### Crystals that contain oxygen: calculated minimum direct gaps

The minimum direct gaps in this table belong to 12 crystals that contain oxygen and result from calculations with PBE in GPAW. Unlike the other columns, the mean atomic mass comes from the chemical formula, not from a calculation.

```json
[
  {"crystal": "KAg2AsO4", "structure": "I-42m", "minimum direct gap (eV)": 1.0, "mean atomic mass (u)": 49},
  {"crystal": "TiMnO3", "structure": "R3c", "minimum direct gap (eV)": 1.1, "mean atomic mass (u)": 30},
  {"crystal": "GaIn3O6", "structure": "R3", "minimum direct gap (eV)": 1.2, "mean atomic mass (u)": 51},
  {"crystal": "AlGaCu2O4", "structure": "P2/m", "minimum direct gap (eV)": 1.3, "mean atomic mass (u)": 36},
  {"crystal": "HfGe2SnO6", "structure": "P4/mmm", "minimum direct gap (eV)": 1.6, "mean atomic mass (u)": 54},
  {"crystal": "SnSiO4", "structure": "I4_1md", "minimum direct gap (eV)": 2.2, "mean atomic mass (u)": 35},
  {"crystal": "LaSc2BiO6", "structure": "I-42m", "minimum direct gap (eV)": 2.2, "mean atomic mass (u)": 53},
  {"crystal": "Si4BiSb3O14", "structure": "R-3m", "minimum direct gap (eV)": 2.5, "mean atomic mass (u)": 41},
  {"crystal": "HfPbO3", "structure": "Pbam", "minimum direct gap (eV)": 2.7, "mean atomic mass (u)": 87},
  {"crystal": "Mg3ZnO4", "structure": "Imm2", "minimum direct gap (eV)": 2.7, "mean atomic mass (u)": 25},
  {"crystal": "LuTaO4", "structure": "R-3m", "minimum direct gap (eV)": 2.9, "mean atomic mass (u)": 70},
  {"crystal": "HfTiO4", "structure": "F-43m", "minimum direct gap (eV)": 4.0, "mean atomic mass (u)": 48}
]
```

The minimum direct gap goes up and down with no clear dependence on the mean atomic mass.